We calculated the maximum gap near the Fermi level and change in volume per atom of 15 point defects in crystals that contain nitrogen with PBEsol, using GPAW 26.7.0, and collected the results in the table.

| crystal | crystal structure | defect | max. gap near the Fermi level (eV) | change in volume (%) |
|---|---|---|---|---|
| Ge3Sn3N8 | R-3m | Al-doped, cell of 28 atoms | 0.76 | −2.55 |
| Si5GeN8 | Pm | B-doped, cell of 28 atoms | 3.88 | −2.52 |
| ScInN2 | R-3m | 25% Ti, +1.6% biaxial strain in the (0001) plane | 0.80 | −1.64 |
| KTiCuN2 | P-4m2 | 16.7% Sr | 0.96 | −1.60 |
| Si3N4 | P6_3/m | 6.25% O | 3.88 | 0.68 |
| Si3Ge3N8 | P-6 | 4.17% O | 2.66 | 1.12 |
| AlBN2 | P-4m2 | 25% O, −1% biaxial strain in the (001) plane | 1.08 | 1.19 |
| Sc4AlInN6 | Cm | 12.5% Cd | 1.32 | 1.31 |
| Ge3N4 | I-43d | O-doped, cell of 28 atoms | 1.24 | 1.72 |
| AlN | zinc blende | Cd-doped, cell of 32 atoms | 2.98 | 2.59 |
| ZnSiN2 | P3m1 | 25% In, −0.75% biaxial strain in the (0001) plane | 0.96 | 2.71 |
| SiGeN2O | Cc | Br-doped, cell of 30 atoms | 2.40 | 3.32 |
| SiGe3Sn2N8 | Cm | Sb-doped, cell of 28 atoms | 0.76 | 3.47 |
| Si2GeN4 | P2_1/m | S-doped, cell of 28 atoms | 2.82 | 4.62 |
| SiGe5N8 | F-43m | S-doped, cell of 28 atoms | 0.60 | 4.68 |

There is no clear tendency between change in volume per atom and maximum gap near the Fermi level among these crystals. Compare S-doped Si2GeN4 and S-doped SiGe5N8: the change in volume per atom is almost equal (4.62 % against 4.68 %), while the maximum gap near the Fermi level is 2.82 eV against 0.60 eV. The change in volume per atom ranges from −2.55 % for Al-doped Ge3Sn3N8 up to 4.68 % for S-doped SiGe5N8.